**Point defects in crystals that contain magnesium: maximum atomic spin moment and substitution energy**

Using VASP 6.6.1 with PBEsol, we calculated the maximum atomic spin moment and substitution energy of 12 point defects in crystals that contain magnesium. Here are the numbers.

| crystal | crystal structure | defect | max. spin moment of an atom (μB) | substitution energy (eV) |
|---|---|---|---|---|
| MgZnO2 | I-42d | Mn-doped, +0.75% biaxial strain in the (001) plane, cell of 32 atoms | 4.27 | 0.48 |
| MgAuPd6 | P4/mmm | Fe-doped, cell of 32 atoms | 3.23 | 0.15 |
| Mg2VO4 | spinel | Cr-doped, cell of 28 atoms | 1.96 | 1.69 |
| MgCo2 | P6_3/mmc | Pt-doped, cell of 36 atoms | 1.32 | -1.07 |
| MgVO3 | Cmcm | N-doped, cell of 40 atoms | 0.99 | 3.16 |
| MgZn3O4 | Pm | Cu-doped, cell of 32 atoms | 0.56 | 2.55 |
| Mg3ZnO4 | Cmmm | Au-doped, cell of 32 atoms | 0.49 | 4.94 |
| MgGeAs2 | I-42d | Ta-doped, cell of 32 atoms | 0.41 | 1.07 |
| Mg2ZnO3 | Immm | N-doped, cell of 30 atoms | 0.32 | 5.29 |
| MgSiN2 | Pna2_1 | C-doped, cell of 32 atoms | 0.30 | 4.43 |
| MgCdSeS | R3m | As-doped, cell of 28 atoms | 0.27 | 2.61 |
| MgScGaSnN4 | Pm | Si-doped, cell of 32 atoms | 0.20 | 3.72 |

The maximum atomic spin moment and the substitution energy mostly move in opposite directions here. A crystal with a larger maximum atomic spin moment usually has a lower substitution energy. One exception is Au-doped Mg3ZnO4 compared with As-doped MgCdSeS: Au-doped Mg3ZnO4 has the larger maximum atomic spin moment of the two (0.49 μB against 0.27 μB), yet its substitution energy is higher (4.94 eV against 2.61 eV). Of all the crystals listed, Mn-doped MgZnO2 has the largest maximum atomic spin moment at 4.27 μB, while Si-doped MgScGaSnN4 has the smallest at 0.20 μB.

All defects here are neutral. Their energies assume atoms are exchanged with the pure elements.